The following table contains calculated elastic constant C11, maximum zone-centre phonon frequency without LO shift and elastic constant C12 for 8 crystals of space group P4/mmm that contain oxygen. The calculations were done with SevenNet-0 in SevenNet.

| crystal | C11 (GPa) | max. phonon at Γ, no LO shift (cm⁻¹) | C12 (GPa) |
|---|---|---|---|
| Cs2CaV4O12 | 88.6 | 972.01 | 25 |
| Cs2YTa2O8 | 176.8 | 857.41 | 9 |
| Ca2FeSbO6 | 316.0 | 748.89 | 89 |
| Sr2ZrIrO6 | 263.6 | 726.73 | 93 |
| Sr2HfTaO6 | 314.5 | 648.09 | 84 |
| CrMoO6 | 384.3 | 629.64 | 34 |
| BaNb2PbO6 | 245.9 | 611.21 | 141 |
| CoRuBi2O6 | 204.9 | 599.66 | 124 |

The lowest maximum zone-centre phonon frequency without LO shift in this set is that of CoRuBi2O6 (599.66 cm⁻¹), and the highest is that of Cs2CaV4O12 (972.01 cm⁻¹). There is a general tendency for the elastic constant C12 to be lower when the maximum zone-centre phonon frequency without LO shift is higher. For Ca2FeSbO6 and CrMoO6, the trend is reversed: Ca2FeSbO6 has the higher maximum zone-centre phonon frequency without LO shift of the two (748.89 cm⁻¹ and 629.64 cm⁻¹), but the elastic constant C12 of Ca2FeSbO6 (89 GPa) is higher than that of CrMoO6 (34 GPa).